Calculated shear modulus, bulk modulus and band gap for crystals of space group Cm

Here I have collected shear modulus, bulk modulus and band gap for 15 crystals of space group Cm. All values were calculated with PBEsol, using the unnamed code.

```
crystal	shear modulus (GPa)	bulk modulus (GPa)	band gap (eV)
NiPt3W	119	295.74	0.0
CrPdPt3	103	197.22	0.0
Ge2SnC3	122	163.75	1.3
Sc2TiSiO7	58	146.99	4.1
B4SbAsP2	126	141.05	0.5
Ti4Al3Si5	100	128.56	0.0
AlGa2In3As3P3	35	66.91	0.2
SiGe6Sn4C	36	64.12	0.0
ZnCd2Hg2S5	19	63.71	0.4
AlGa3Sb2As2	35	59.57	0.2
AlGa3Bi2As2	29	52.79	0.0
Al2GaCd3Sb3Te3	21	46.62	0.6
Ge3Sn3Te3Se2S	29	43.04	0.2
In3Sn	12	39.22	0.0
CuAg2Se2C3SN3	9	36.04	1.8
```

The bulk modulus is highest for NiPt3W, with 295.74 GPa, and lowest for CuAg2Se2C3SN3, with 36.04 GPa. In most pairs of crystals, the one with the higher shear modulus also has the higher bulk modulus. For B4SbAsP2 and CrPdPt3 the order is different: B4SbAsP2 has the higher shear modulus (126 GPa versus 103 GPa), while its bulk modulus (141.05 GPa) is lower than that of CrPdPt3 (197.22 GPa). The same kind of departure appears for Ge3Sn3Te3Se2S and ZnCd2Hg2S5. Here Ge3Sn3Te3Se2S reaches a higher shear modulus, 29 GPa as opposed to 19 GPa, and still its bulk modulus is lower, at 43.04 GPa compared with 63.71 GPa for ZnCd2Hg2S5. Taking the 3 crystals that contain sulfur separately, their mean bulk modulus comes to 47.60 GPa, while the others average 116.88 GPa.